For 9 crystals of space group Pnma, the density, volume per atom and shortest interatomic distance given here were calculated with r2SCAN, using the unnamed code.

| crystal | density (g/cm³) | volume per atom (Å³) | shortest distance (Å) |
|---|---|---|---|
| Rh2Ge | 11.08 | 13.9 | 2.47 |
| PtGe | 13.54 | 16.4 | 2.48 |
| Ru2Si | 9.80 | 13.0 | 2.44 |
| Co2Si | 7.75 | 10.4 | 2.27 |
| ZrGe | 7.24 | 18.8 | 2.65 |
| NiSi | 6.06 | 11.9 | 2.26 |
| TiSi | 4.28 | 14.8 | 2.39 |
| Ni2Si | 7.56 | 10.7 | 2.29 |
| NiGe | 8.20 | 13.3 | 2.32 |

In general, the shortest interatomic distance tends to be larger where the volume per atom is larger, though not in every case. For NiSi (volume per atom 11.9 Å³, shortest interatomic distance 2.26 Å) and Co2Si (volume per atom 10.4 Å³, shortest interatomic distance 2.27 Å), the tendency fails: the larger volume per atom belongs to NiSi, yet its shortest interatomic distance is smaller. At 2.65 Å, the shortest interatomic distance of ZrGe is the largest listed here. The smallest value, 2.26 Å, is that of NiSi. Averaged over the 3 crystals that contain nickel, the shortest interatomic distance is 2.29 Å, compared with 2.45 Å for the rest.